**Density and elastic constant C12 of crystals that contain tellurium**

Calculations with PET-OMAD-S in UPET gave the density and elastic constant C12 of 9 crystals that contain tellurium. The table below shows the results.

| crystal | structure | density (g/cm³) | C12 (GPa) |
|---|---|---|---|
| HgPb2Te3 | P-3m1 | 8.859 | 44.91 |
| HfTeS | F-43m | 7.033 | 28.70 |
| BePbTeS | R3m | 6.957 | 56.00 |
| Te5Se3 | Pm-3m | 6.628 | 43.71 |
| Zn6Te4SeS | P-4m2 | 5.508 | 23.81 |
| MgTe2 | Pa-3 | 5.419 | 25.29 |
| BeTe | wurtzite | 5.127 | 36.31 |
| CsKMgTe2 | P-4m2 | 3.689 | 14.76 |
| Al2TeS2 | I4_1md | 3.275 | 7.29 |

BePbTeS has the highest elastic constant C12 in the table (56.00 GPa). The lowest belongs to Al2TeS2 (7.29 GPa). The density and the elastic constant C12 tend to rise together. A higher density usually goes with a higher elastic constant C12. HfTeS goes against this tendency when set beside Te5Se3. Its density is higher (7.033 g/cm³ against 6.628 g/cm³). Its elastic constant C12 is lower (28.70 GPa against 43.71 GPa). The comparison of Zn6Te4SeS with BeTe also runs against the tendency. The density of Zn6Te4SeS is 5.508 g/cm³, and that of BeTe is 5.127 g/cm³. The elastic constant C12 of Zn6Te4SeS, however, is lower, at 23.81 GPa compared with 36.31 GPa. The density is almost equal for HfTeS (7.033 g/cm³) and BePbTeS (6.957 g/cm³). The elastic constant C12 is not: 28.70 GPa against 56.00 GPa.